The formation energy and mean nearest-neighbour distance shown here were calculated for 14 crystals of space group P4/mmm that contain oxygen with MACE 0.3.16 at the MACE-MPA-0+D3(BJ) level. Unlike the other values, the mean atomic mass comes directly from the formula.

| crystal | formation energy (eV/atom) | mean nearest-neighbour distance (Å) | mean atomic mass (u) |
|---|---|---|---|
| LiLaO2 | −2.9526 | 2.1306 | 44.5 |
| BaSrHf2O6 | −3.6183 | 2.2370 | 67.8 |
| BaSrZr2O6 | −3.4483 | 2.2668 | 50.3 |
| SrHfAl2O6 | −3.1664 | 1.9810 | 41.6 |
| Ba2Ti3SnO9 | −3.0193 | 2.1457 | 45.4 |
| Ca2TaAlO6 | −3.2399 | 2.0408 | 38.4 |
| Ca2TiSnO6 | −2.8235 | 2.1155 | 34.3 |
| KZr2BiO6 | −2.6933 | 2.2375 | 52.7 |
| MgZrAl2O6 | −2.8761 | 1.9548 | 26.5 |
| BaCaTi2O6 | −3.3179 | 2.1272 | 36.9 |
| BaSrTi2O6 | −3.3484 | 2.1429 | 41.7 |
| BaTi2PbO6 | −2.9082 | 2.1450 | 53.6 |
| BaSrZrSnO6 | −2.9579 | 2.2407 | 53.1 |
| BaZr2PbO6 | −3.0351 | 2.2789 | 62.3 |

Mean nearest-neighbour distance and mean atomic mass mostly change together, with larger mean nearest-neighbour distances going along with higher mean atomic masses. BaSrZr2O6 and BaSrHf2O6 go against this. BaSrZr2O6 has the larger mean nearest-neighbour distance (2.2668 Å against 2.2370 Å), yet its mean atomic mass, 50.3 u, is lower than that of BaSrHf2O6, 67.8 u. No steady trend in mean nearest-neighbour distance appears down the group: BaSrTi2O6 2.1429 Å, BaSrZr2O6 2.2668 Å, BaSrHf2O6 2.2370 Å.